This table contains calculated values of bulk modulus, band gap and formation energy for 10 crystals that contain iodine. All calculations were done in the unnamed plane-wave code using PBEsol.

```
crystal             bulk modulus (GPa)  band gap (eV)  formation energy (eV/atom)
CuAgI2 (P3m1)                       40           1.02                     −0.2951
TlAg2I3 (Cmcm)                      17           2.02                     −0.4663
Mg2AsI (P3m1)                       23           0.76                     −0.6432
CsKAg4IBrCl4 (Pm)                   10           2.09                     −0.9409
CsRbSnI6 (F-43m)                    12           0.00                     −1.1037
Cs2Pb2I3Br3 (Cmmm)                  18           1.30                     −1.2907
SrCaSbI (Pmmm)                      31           0.00                     −1.2955
SrCaSbI (P4/mmm)                    32           0.00                     −1.2973
KAs4IO6 (P6/mmm)                    37           2.49                     −1.3437
K2Na3I5 (I4/mmm)                    14           3.53                     −1.4850
```

Of all crystals in the table, CuAgI2 has the highest bulk modulus, at 40 GPa. CsKAg4IBrCl4 has the lowest, at 10 GPa. No clear relation between the bulk modulus and the band gap can be seen in this table. The 3 crystals that contain caesium have a mean bulk modulus of 13 GPa. For the others, the mean is 28 GPa.

It should be kept in mind that these calculations do not establish whether each crystal can be made, and some are known only on paper.